Calculated density of states near the Fermi level, outward shift of the neighbours and defect formation energy for point defects in crystals that contain palladium

We calculated the density of states near the Fermi level, outward shift of the neighbours and defect formation energy of 10 point defects in crystals that contain palladium with PBEsol, using the unnamed code. The table shows the results.

<table>
<tr><th>crystal</th><th>crystal structure</th><th>defect</th><th>DOS within 0.4 eV of the Fermi level (states/eV per atom)</th><th>mean outward shift of neighbours (Å)</th><th>defect formation energy (eV)</th></tr>
<tr><td>Pd5PtSi2Ge</td><td>Pm</td><td>Si vacancy (next to 8 Pd and 1 Pt), cell of 26 atoms</td><td>0.4</td><td>0.036</td><td>3.172</td></tr>
<tr><td>Ni2Pd3PtSi3</td><td>Amm2</td><td>Si-on-Ni antisite, cell of 36 atoms</td><td>0.2</td><td>0.180</td><td>2.365</td></tr>
<tr><td>ScPd6Sb</td><td>P4/mmm</td><td>Sb-on-Sc antisite, cell of 32 atoms</td><td>0.4</td><td>0.014</td><td>1.876</td></tr>
<tr><td>Mg4Pd3</td><td>R-3</td><td>Pd-on-Mg antisite (next to 7 Mg and 7 Pd), cell of 28 atoms</td><td>0.4</td><td>-0.017</td><td>1.806</td></tr>
<tr><td>PdSi</td><td>Pnma</td><td>Pd vacancy, cell of 31 atoms</td><td>0.3</td><td>-0.088</td><td>0.941</td></tr>
<tr><td>PdPtGe</td><td>Pm</td><td>Pt vacancy (site 2 of 3), cell of 26 atoms</td><td>0.3</td><td>-0.101</td><td>0.899</td></tr>
<tr><td>MnFe2Ni6Pd3</td><td>Pm</td><td>Fe-on-Pd antisite (next to 2 Fe, 2 Mn, 6 Ni and 2 Pd), cell of 24 atoms</td><td>0.8</td><td>-0.036</td><td>0.352</td></tr>
<tr><td>NbCuPd6</td><td>P4/mmm</td><td>Pd-on-Cu antisite, cell of 32 atoms</td><td>0.8</td><td>0.020</td><td>0.213</td></tr>
<tr><td>LaScPd6</td><td>P4/mmm</td><td>Sc-on-La antisite, cell of 32 atoms</td><td>0.6</td><td>-0.074</td><td>-0.196</td></tr>
<tr><td>Fe6PdPt</td><td>P4/mmm</td><td>Pd-on-Fe antisite (site 2 of 2), cell of 32 atoms</td><td>1.1</td><td>0.026</td><td>-0.241</td></tr>
</table>

As a tendency, the defect formation energy decreases as the density of states near the Fermi level increases, so crystals with a higher density of states near the Fermi level mostly show a lower defect formation energy. The Si vacancy in Pd5PtSi2Ge goes against this tendency: its density of states near the Fermi level is higher than that of the Pd vacancy in PdSi (0.4 states/eV per atom against 0.3 states/eV per atom), yet its defect formation energy is higher (3.172 eV against 0.941 eV). Another exception is found for the Sb-on-Sc antisite in ScPd6Sb. With 0.4 states/eV per atom, its density of states near the Fermi level is higher than the 0.3 states/eV per atom of the Pt vacancy in PdPtGe, but its defect formation energy (1.876 eV) is higher than that of the Pt vacancy in PdPtGe (0.899 eV). On average, the density of states near the Fermi level is 0.3 states/eV per atom for the 3 crystals that contain silicon and 0.6 states/eV per atom for the rest. All defects are neutral. Their energies refer to atoms exchanged with the pure elements.